## Calculated gap between filled and empty levels and maximum atomic spin moment for a set of point defects in crystals that contain niobium

For 8 point defects in crystals that contain niobium, the gap between filled and empty levels and maximum atomic spin moment given below were computed with the unnamed plane-wave code at the HSE06 level. The geometries used here were obtained from an earlier relaxation with r2SCAN.

| crystal | crystal structure | defect | gap between filled and empty levels (eV) | max. spin moment of an atom (μB) |
|---|---|---|---|---|
| LiNbO3 | R3c | Rh-doped, cell of 70 atoms | 2.399 | 1.605 |
| K2NbSbO6 | Pmm2 | Sb vacancy, cell of 39 atoms | 0.101 | 0.774 |
| Nb2Cu3O8 | P-1 | Ti-doped, cell of 26 atoms | 1.539 | 0.763 |
| TaNbAl2O8 | Pnc2 | Al vacancy (site 2 of 2), cell of 47 atoms | 1.080 | 0.733 |
| Ca2Nb2O7 | Fd-3m | Mo-doped, cell of 44 atoms | 1.632 | 0.601 |
| ScNbO4 | P2/c | Ge-doped, cell of 48 atoms | 0.568 | 0.390 |
| Ba2LaNbO6 | I4/m | Ba-on-La antisite, cell of 40 atoms | 0.000 | 0.223 |
| Cs3NbO8 | I-42m | Cs vacancy (12-fold site), cell of 47 atoms | 0.000 | 0.096 |

A larger gap between filled and empty levels is, for the most part, accompanied by a larger maximum atomic spin moment. A counterexample is given by Mo-doped Ca2Nb2O7 and the Sb vacancy in K2NbSbO6. With a gap between filled and empty levels of 1.632 eV, Mo-doped Ca2Nb2O7 exceeds the Sb vacancy in K2NbSbO6 (0.101 eV) in this respect, but its maximum atomic spin moment, 0.601 μB, is smaller than the 0.774 μB found for the Sb vacancy in K2NbSbO6.